Silicon vacancies in crystals that contain carbon: calculated defect formation energy, outward shift of the neighbours and maximum shift of a host atom

The table lists defect formation energy, outward shift of the neighbours and maximum shift of a host atom for 13 silicon vacancies in crystals that contain carbon. All values were calculated with SevenNet-0 in SevenNet.

```
crystal    crystal structure                                       defect  defect formation energy (eV)  mean outward shift of neighbours (Å)  max. shift of a host atom (Å)
MoSiC2                P6_3mc                 Si vacancy, cell of 31 atoms                          5.19                                   0.2                          0.354
Hf2Si3C5                P3m1   Si vacancy (site 3 of 3), cell of 29 atoms                          8.40                                   0.3                          0.259
Si3SnC4                P-43m                 Si vacancy, cell of 31 atoms                          7.92                                   0.2                          0.211
SiSnC2                  P3m1   Si vacancy (site 1 of 3), cell of 35 atoms                          7.19                                   0.4                          0.447
Si4GeSnC4                I-4                 Si vacancy, cell of 39 atoms                          1.44                                   0.0                          1.731
TaSiC2                   R3m                 Si vacancy, cell of 27 atoms                          5.04                                   0.3                          0.360
SiC                     P3m1   Si vacancy (site 2 of 5), cell of 39 atoms                          8.06                                   0.1                          0.166
Ta3SiC4                P-43m                 Si vacancy, cell of 31 atoms                          4.47                                   0.5                          0.494
NbSi5C6                 P3m1   Si vacancy (site 5 of 5), cell of 47 atoms                          7.21                                   0.1                          0.167
Si5SnC6                   R3   Si vacancy (site 3 of 3), cell of 23 atoms                          7.98                                   0.2                          0.194
Si11C                     Cm  Si vacancy (site 2 of 11), cell of 35 atoms                          1.47                                  -0.1                          0.310
Si4SnC5                  R3m   Si vacancy (site 2 of 4), cell of 39 atoms                          8.46                                   0.2                          0.174
SiGePbC                  R3m                 Si vacancy, cell of 27 atoms                         -0.07                                  -2.4                          2.361
```

The defect formation energy and the maximum shift of a host atom tend to move in opposite directions. The Si vacancy in Hf2Si3C5 and the Si vacancy in NbSi5C6 go against the tendency. The defect formation energy is higher for the Si vacancy in Hf2Si3C5, at 8.40 eV against 7.21 eV. Its maximum shift of a host atom is still larger, at 0.259 Å against 0.167 Å. For the defect formation energy, the Si vacancy in SiGePbC marks the low end of the table and the Si vacancy in Si4SnC5 the high end.